Comparing density and band gap among crystals that contain silicon

Below, 9 crystals that contain silicon are compared by their density and band gap, each calculated with PBEsol+SOC as implemented in VASP.

| crystal | density (g/cm³) | band gap (eV) |
|---|---|---|
| SiO2 (Fd-3m) | 1.94 | 5.473 |
| SiC (P-6m2) | 3.05 | 0.370 |
| SiGe (zinc blende) | 3.89 | 0.411 |
| SiGe (P-6m2) | 3.90 | 0.185 |
| SiSn (P-6m2) | 4.51 | 0.000 |
| Si4Ge3Sn3 (Imm2) | 4.56 | 0.000 |
| YPd2Si2 (I4/mmm) | 7.15 | 0.000 |
| RuSi (CsCl type) | 8.70 | 0.000 |
| YIr2Si2 (I4/mmm) | 10.87 | 0.000 |

There is a general trend for the band gap to be smaller where the density is higher. SiGe (zinc blende) does not fit this tendency: its density is higher than that of SiC (3.89 g/cm³ against 3.05 g/cm³), yet its band gap is larger (0.411 eV against 0.370 eV). At one end of the range sits YIr2Si2, with a density of 10.87 g/cm³. At the other end is SiO2, with 1.94 g/cm³.